# Table of mean nearest-neighbour distance and density for crystals of space group F-43m

Here are the mean nearest-neighbour distance and density of 8 crystals of space group F-43m, as obtained from PET-OMat-S calculations with UPET. The calculations do not settle whether each of these crystals can be made. Some are paper structures only.

```
crystal	mean nearest-neighbour distance (Å)	density (g/cm³)
LuInCuAu	2.9176	11.9
CuAgAuSn	2.8669	11.1
NiCuPdSn	2.6764	9.8
VFeCoGe	2.4897	8.3
GaAlAs2	2.4847	4.3
LiLu4AlS8	2.4545	5.1
TaFeGePbO6	2.1267	8.3
MgZnIn4O8	2.0989	6.1
```

There is a tendency for the mean nearest-neighbour distance to be larger where the density is higher. The trend breaks for TaFeGePbO6 and GaAlAs2. Although TaFeGePbO6 has the higher density of the two (8.3 g/cm³ and 4.3 g/cm³), its mean nearest-neighbour distance is smaller, at 2.1267 Å against 2.4847 Å. The extremes of the density are LuInCuAu at 11.9 g/cm³ and GaAlAs2 at 4.3 g/cm³.